### Results for films with (11-20) faces: surface energy and band gap

We have now completed PBE calculations in VASP for 9 films with (11-20) faces, and the table below gives the resulting surface energy and band gap for each of them.

| crystal | crystal structure | film | surface energy (J/m²) | band gap (eV) |
|---|---|---|---|---|
| TaNbC2(11-20) | R-3m | 6.3 Å | 3.16 | 0.00 |
| HfNbW2C3(11-20) | R3m | 4.7 Å | 2.85 | 0.00 |
| ZrHfTi2N4(11-20) | R-3m | 7.8 Å | 2.62 | 0.00 |
| Ni2Pd(11-20) | P-3m1 | 6.6 Å | 1.75 | 0.00 |
| NiPd(11-20) | R-3m | 5.4 Å | 1.70 | 0.00 |
| Al3CuIr(11-20) | P3m1 | 8.4 Å | 1.48 | 0.00 |
| Fe5Ni(11-20) | R-3m | 7.8 Å | 0.78 | 0.00 |
| ZnCdSe2(11-20) | P3m1 | 8.4 Å | 0.20 | 1.71 |
| LiGaSe2(11-20) | R3m | 16.2 Å | 0.18 | 0.69 |

On the whole, crystals with a higher surface energy tend to have a smaller band gap, although the trend is not without exceptions. This tendency does not hold everywhere. ZnCdSe2(11-20) has a higher surface energy than LiGaSe2(11-20) (0.20 J/m² against 0.18 J/m²), yet its band gap of 1.71 eV is larger than the 0.69 eV of LiGaSe2(11-20).